In the table, calculated values of the band gaps are given for 6 crystals with the spinel structure. The calculations were performed with VASP at the PBE0 level. The crystal structures had been relaxed beforehand with PBE. Unlike the other quantities, the mean atomic mass follows from the composition alone and was not obtained from the calculations.

| crystal | mean atomic mass (u) | band gap (eV) |
|---|---|---|
| ZnCr2Se4 | 69 | 1.9 |
| ZnCr2S4 | 43 | 2.4 |
| In2CdO4 | 58 | 3.1 |
| Y2MgSe4 | 74 | 2.9 |
| Mg2SnO4 | 33 | 4.2 |
| ZnCr2O4 | 33 | 4.9 |

The largest band gap in the table is found for ZnCr2O4 (4.9 eV), and the smallest for ZnCr2Se4 (1.9 eV). Where the band gap is larger, the mean atomic mass is mostly lower. In2CdO4 goes against this: its band gap is larger than that of ZnCr2S4 (3.1 eV against 2.4 eV), yet its mean atomic mass is higher (58 u against 43 u). The mean band gap is 4.1 eV for the 3 crystals that contain oxygen and 2.4 eV for those that do not. Along the series ZnCr2O4 4.9 eV, ZnCr2S4 2.4 eV, ZnCr2Se4 1.9 eV, obtained by replacing one element with its heavier group homologues, a steady fall in the band gap is observed.